### Table of substitution energy, change in volume per atom and distance to the site's neighbours for point defects in crystals that contain bismuth

Here I have collected substitution energy, change in volume per atom and distance to the site's neighbours for 15 point defects in crystals that contain bismuth. All values were calculated with PET-OMat-S+D3(BJ), using UPET 0.3.1.

| crystal | crystal structure | defect | substitution energy (eV) | change in volume (%) | mean distance to neighbours (Å) |
|---|---|---|---|---|---|
| NaBiF4 | R-3m | Cd-doped, cell of 24 atoms | 2.5 | -5.80 | 2.401 |
| BiSbBr6 | R3 | Si-doped, cell of 32 atoms | 1.3 | -2.97 | 2.444 |
| BiSb3Te5Se | R3m | N-doped, cell of 40 atoms | 2.3 | -2.26 | 2.168 |
| BiSbTeSe2 | R3m | As-doped, cell of 35 atoms | 0.5 | -1.75 | 2.744 |
| Bi2BrClO2 | P4mm | Hf-doped, cell of 24 atoms | -3.7 | -1.75 | 2.086 |
| BiIO | P4/nmm | Cd-doped, cell of 24 atoms | 0.9 | -1.48 | 2.392 |
| Bi2Sb2Te3Se3 | R3m | As-doped, cell of 40 atoms | 0.6 | -1.45 | 2.760 |
| BiSbTe3 | R3m | Si-doped, cell of 35 atoms | 0.8 | -1.33 | 3.011 |
| Mg6BiSbAs2 | Fmm2 | Ge-doped, cell of 50 atoms | 1.1 | -0.90 | 2.616 |
| InBi3Se6 | Cm | Hf-doped, cell of 30 atoms | -2.1 | -0.68 | 2.709 |
| Al8BiAs7 | Pmm2 | Si-doped, cell of 32 atoms | 1.5 | -0.29 | 2.437 |
| BiSbSe3 | R3m | Sn-doped, cell of 35 atoms | -0.3 | -0.29 | 2.942 |
| Na3Bi | Fm-3m | Te-doped, cell of 32 atoms | -1.2 | 0.23 | 3.259 |
| Bi2Se3 | R-3m | Te-doped, cell of 35 atoms | 0.5 | 0.90 | 3.160 |
| BiSbSe2I2 | Pmn2_1 | Te-doped, cell of 24 atoms | 0.3 | 1.51 | 2.948 |

- The distance to the site's neighbours is largest for Te-doped Na3Bi, with 3.259 Å, and smallest for Hf-doped Bi2BrClO2, with 2.086 Å.
- On the whole, the change in volume per atom rises with the distance to the site's neighbours: where the distance to the site's neighbours is larger, the change in volume per atom is mostly larger too.
- Compare As-doped Bi2Sb2Te3Se3 and Si-doped Al8BiAs7: distance to the site's neighbours 2.760 Å and 2.437 Å, change in volume per atom -1.45 % and -0.29 %. Here the crystal with the larger distance to the site's neighbours has the smaller change in volume per atom, against the trend.
- Cd-doped NaBiF4 and Si-doped Al8BiAs7 have nearly the same distance to the site's neighbours (2.401 Å and 2.437 Å), but their changes in volume per atom differ clearly, -5.80 % against -0.29 %.

Here the defects carry no charge, and the energies assume that atoms are exchanged with the pure elements.